**Calculated net spin moment per atom and density of states near the Fermi level for films that contain boron**

We calculated net spin moment per atom and density of states near the Fermi level for 12 films that contain boron with r2SCAN, using VASP 6.6.1, and put the results in the table below. All structures had already been relaxed with PBEsol before these calculations.

<table>
<tr><th>crystal</th><th>crystal structure</th><th>film</th><th>net moment per atom (μB)</th><th>DOS within 0.2 eV of the Fermi level (states/eV per atom)</th></tr>
<tr><td>Mn2B(100)</td><td>I4/mcm</td><td>10.0 Å</td><td>1.33</td><td>0.77</td></tr>
<tr><td>FeNiB(110)</td><td>Fmmm</td><td>7.1 Å</td><td>0.89</td><td>0.65</td></tr>
<tr><td>MnB(001)</td><td>Pnma</td><td>4.1 Å</td><td>1.46</td><td>0.58</td></tr>
<tr><td>FeB(110)</td><td>I4_1/amd</td><td>5.1 Å</td><td>0.97</td><td>0.54</td></tr>
<tr><td>AlFe2B2(100)</td><td>Cmmm</td><td>5.8 Å</td><td>0.73</td><td>0.54</td></tr>
<tr><td>Fe4B3(001)</td><td>C2/c</td><td>7.4 Å</td><td>1.19</td><td>0.51</td></tr>
<tr><td>FeNiB2(010)</td><td>P2_1/m</td><td>6.0 Å</td><td>0.31</td><td>0.51</td></tr>
<tr><td>CrB2(11-20)</td><td>P6/mmm</td><td>7.4 Å</td><td>0.39</td><td>0.46</td></tr>
<tr><td>Fe3NiB4(001)</td><td>–</td><td>8 Å, Ni at the surface</td><td>0.76</td><td>0.39</td></tr>
<tr><td>Cr3W2B10(11-20)</td><td>–</td><td>7 Å, W at the surface</td><td>0.36</td><td>0.36</td></tr>
<tr><td>Fe2MoB4(001)</td><td>Immm</td><td>6.3 Å</td><td>0.59</td><td>0.33</td></tr>
<tr><td>FeB4(001)</td><td>Pnnm</td><td>9.0 Å</td><td>0.07</td><td>0.17</td></tr>
</table>

The range of net spin moment per atom runs from 0.07 μB for FeB4(001) up to 1.46 μB for MnB(001). In most cases, a crystal with a larger net spin moment per atom also has a higher density of states near the Fermi level. It doesn't hold for Fe2MoB4(001) compared with FeNiB2(010). Its net spin moment per atom is larger (0.59 μB against 0.31 μB), yet its density of states near the Fermi level, at 0.33 states/eV per atom, is lower than that of FeNiB2(010), at 0.51 states/eV per atom.